## Values of band gaps obtained for crystals that contain oxygen

Calculations with mBJ in VASP 6.6.1 gave the band gaps of 10 crystals that contain oxygen, which are collected in the table below. These calculations were based on structures that had earlier been relaxed with PBEsol. Unlike the other columns, the mean atomic mass was taken from the formula rather than calculated.

```
crystal    structure  band gap (eV)  mean atomic mass (u)
Li2AlGaO4       C2/m           6.71                    22
NaCoO2          R-3m           3.98                    28
Zr2SiGeO8       Cmm2           4.03                    34
Zn4SiGeO8        I-4           4.38                    35
ScAlCdO4         R3m           3.21                    35
Sn2P2O7       P2_1/c           4.22                    37
Ca2ZrSnO6       Pmm2           4.26                    39
KLaSn2O6       I-42m           3.03                    51
LuGa2InO6         R3           4.59                    53
SrHf2PbO6     P4/mmm           4.27                    75
```

Of the crystals in the table, Li2AlGaO4 had the largest band gap, at 6.71 eV, and KLaSn2O6 the smallest, at 3.03 eV. Knowing the mean atomic mass of a crystal in this table gave little indication of its band gap.